Here are 6 point defects in crystals that contain strontium. The columns show substitution energy and maximum atomic spin moment. These are calculated values. The method is LDA, and the program is VASP.

| crystal | crystal structure | defect | substitution energy (eV) | max. spin moment of an atom (μB) |
|---|---|---|---|---|
| Sr3CdIrO6 | R-3c | Fe-doped, cell of 44 atoms | −1.58 | 1.699 |
| SrCaO2 | R-3m | N-doped, cell of 28 atoms | 5.92 | 0.500 |
| Ba2SrSn3O9 | P-3m1 | N-doped, cell of 30 atoms | 5.25 | 0.491 |
| SrO | rock salt | P-doped, cell of 32 atoms | 7.17 | 0.293 |
| Sr2CuO4 | I4/mmm | Ni-doped, cell of 35 atoms | −1.03 | 0.176 |
| Sr2Cu3Cl2O4 | I4/mmm | Br-doped, cell of 33 atoms | 0.35 | 0.175 |

Among these crystals, Fe-doped Sr3CdIrO6 has the largest maximum atomic spin moment. Br-doped Sr2Cu3Cl2O4 has the smallest one. Sort the crystals by substitution energy. The maximum atomic spin moment then shows no clear order.

Two conventions apply. The defects are neutral. Atoms are exchanged with the pure elements.